Table: lattice parameter a, density and density of states near the Fermi level for crystals of space group Pm-3n

For 9 crystals of space group Pm-3n, the lattice parameter a, density and density of states near the Fermi level were computed with r2SCAN in VASP. The table shows them.

| crystal | a (Å) | density (g/cm³) | DOS within 0.2 eV of the Fermi level (states/eV per atom) |
|---|---|---|---|
| ReW3 | 4.995 | 19.65 | 0.8 |
| Ta3Ga | 5.167 | 14.75 | 1.3 |
| Fe3As | 4.623 | 8.15 | 0.6 |
| TcW3 | 4.983 | 17.43 | 0.9 |
| IrMo3 | 4.974 | 12.96 | 1.1 |
| GaMo3 | 4.944 | 9.83 | 0.4 |
| Cr3Si | 4.472 | 6.83 | 0.7 |
| Nb3Au | 5.214 | 11.14 | 1.4 |
| Zr3Sn | 5.635 | 7.28 | 1.3 |

On the whole, the density of states near the Fermi level is higher where the lattice parameter a is larger. Compare ReW3 with IrMo3: lattice parameter a 4.995 Å against 4.974 Å, density of states near the Fermi level 0.8 states/eV per atom against 1.1 states/eV per atom. The lattice parameter a of ReW3 is larger, and still its density of states near the Fermi level is lower. GaMo3 is another exception. Its lattice parameter a is larger than that of Cr3Si (4.944 Å against 4.472 Å), yet its density of states near the Fermi level is lower (0.4 states/eV per atom against 0.7 states/eV per atom). Of the crystals in the table, Nb3Au has the highest density of states near the Fermi level, 1.4 states/eV per atom, and GaMo3 the lowest density of states near the Fermi level, 0.4 states/eV per atom. Close in lattice parameter a (4.983 Å for TcW3, 4.944 Å for GaMo3), the two differ clearly in density of states near the Fermi level: 0.9 states/eV per atom and 0.4 states/eV per atom.